Listed here are the formation energy, minimum optical phonon frequency and maximum zone-centre phonon frequency without LO shift of 12 crystals that contain lithium. All values were obtained from SevenNet-0 calculations run in SevenNet.

\begin{tabular}{lrrrr}
\hline
crystal & structure & formation energy (eV/atom) & min. optical phonon at Γ (cm⁻¹) & max. phonon at Γ, no LO shift (cm⁻¹) \\
\hline
Li4Mg & C2/m & -0.02 & 107.79 & 280.52 \\
LiTaNbHO6 & R3 & -2.23 & -1610.55 & 1285.99 \\
KLiTa2O6 & C2 & -2.66 & 51.78 & 748.44 \\
LiPd2Sn2 & P4/nmm & -0.41 & -48.88 & 205.55 \\
LiSc2Co & Heusler & -0.17 & 72.96 & 374.86 \\
LiLa3In4 & I4mm & -0.50 & 34.37 & 182.82 \\
Li2TaNbSe6 & R3 & -0.77 & 50.00 & 256.01 \\
KLiTa2O6 & Amm2 & -2.67 & -181.45 & 840.86 \\
LiTlF4 & R-3m & -2.11 & -163.23 & 436.78 \\
LiLuRhSb & F-43m & -0.79 & 100.95 & 341.81 \\
NaLiBi2F12 & R-3m & -2.12 & -53.50 & 552.07 \\
LiCuAgS2 & I-4m2 & -0.30 & -30.63 & 462.65 \\
\hline
\end{tabular}

Where a crystal has a higher formation energy than another, its maximum zone-centre phonon frequency without LO shift is in most cases lower. A counterexample is given by Li4Mg and LiLa3In4. Although Li4Mg has the higher formation energy (-0.02 eV/atom against -0.50 eV/atom), a higher maximum zone-centre phonon frequency without LO shift is obtained for it (280.52 cm⁻¹ against 182.82 cm⁻¹). This is also observed for LiSc2Co and Li2TaNbSe6. Here, LiSc2Co is found to have the higher formation energy of the two (-0.17 eV/atom, against -0.77 eV/atom for Li2TaNbSe6), but a maximum zone-centre phonon frequency without LO shift of 374.86 cm⁻¹, which is higher than the 256.01 cm⁻¹ of Li2TaNbSe6. The highest maximum zone-centre phonon frequency without LO shift in the table is found for LiTaNbHO6 (1285.99 cm⁻¹), and the lowest maximum zone-centre phonon frequency without LO shift for LiLa3In4 (182.82 cm⁻¹). The mean maximum zone-centre phonon frequency without LO shift is 958.43 cm⁻¹ for the 3 crystals that contain oxygen and 343.67 cm⁻¹ for all others in the table. In the table above, imaginary phonon frequencies are listed as negative numbers. Where such a frequency appears, the structure is not stable in the form given. Whether each of these crystals can be made is not settled by calculations like these, and some exist only on paper.